Volume per atom and minimum optical phonon frequency across crystals that contain oxygen

The rows hold 7 crystals that contain oxygen. Their volume per atom and minimum optical phonon frequency are calculated values, obtained with SevenNet-0 in SevenNet. The mean atomic mass was not computed. It is read off the chemical formula.

```
crystal    structure  volume per atom (Å³)  min. optical phonon at Γ (cm⁻¹)  mean atomic mass (u)
Ta2SO4          C2/m                 21.29                             −125                  65.4
Ba3AlPO7      P6_3mc                 18.36                              −64                  48.5
Sn2NO           R-3m                 15.68                             −216                  66.9
Ce2SiSnO8      I-4m2                 14.26                               77                  46.3
Ta2PdO6         Cmmm                 12.43                             −106                  62.7
AlGaN2O8          C2                 11.24                               91                  21.1
TiIrRu2O8       P2/m                 10.85                              −95                  47.5
```

Crystals with a higher minimum optical phonon frequency tend to have a lower mean atomic mass. Ba3AlPO7 and TiIrRu2O8 go against this. Ba3AlPO7 has the higher minimum optical phonon frequency (−64 cm⁻¹ against −95 cm⁻¹) but the higher mean atomic mass (48.5 u against 47.5 u). The minimum optical phonon frequency ranges from −216 cm⁻¹ for Sn2NO to 91 cm⁻¹ for AlGaN2O8. Where the table gives a negative frequency, that mode is imaginary. So the structure is not stable in the form shown. Whether each of these crystals can be made is not shown by such calculations. Some are purely hypothetical.